**Computed values for films with (001) faces that contain silicon: surface energy and work function**

The table below lists the calculated surface energy and work function of 9 films with (001) faces that contain silicon, obtained with PBEsol in Quantum ESPRESSO 7.5.

\begin{tabular}{lrrrr}
\hline
crystal & crystal structure & film & surface energy (J/m²) & work function (eV) \\
\hline
VW2Si6(001) & Immm & 19.0 Å & 3.1 & 4.9 \\
WSi2(001) & I4/mmm & 3.9 Å & 2.7 & 4.5 \\
CoSi(001) & P2\_13 & 6.6 Å & 2.2 & 4.6 \\
WMo2Si6(001) & C222 & 19.8 Å & 2.2 & 4.3 \\
W2MoSiGe5(001) & C2 & 6.7 Å & 1.6 & 4.5 \\
HfTiSi(001) & Cmcm & 8.6 Å & 1.6 & 3.9 \\
LaNiSi2(001) & Cmcm & 6.1 Å & 1.6 & 3.8 \\
Si(001) & I4\_1/amd & 7.2 Å & 1.2 & 4.5 \\
BaSi(001) & Cmcm & 16.4 Å & 0.6 & 2.5 \\
\hline
\end{tabular}

The largest work function in the table belongs to VW2Si6(001) (4.9 eV), and the smallest to BaSi(001) (2.5 eV). There is a general trend for the surface energy to be higher where the work function is larger. Not every crystal follows this pattern. Compare W2MoSiGe5(001) and WMo2Si6(001), whose work function values are 4.5 eV and 4.3 eV, respectively. Although the work function of W2MoSiGe5(001) is larger, its surface energy (1.6 J/m²) is lower than that of WMo2Si6(001) (2.2 J/m²). The mean work function is 4.5 eV among the 4 crystals that contain tungsten and 3.9 eV among the rest.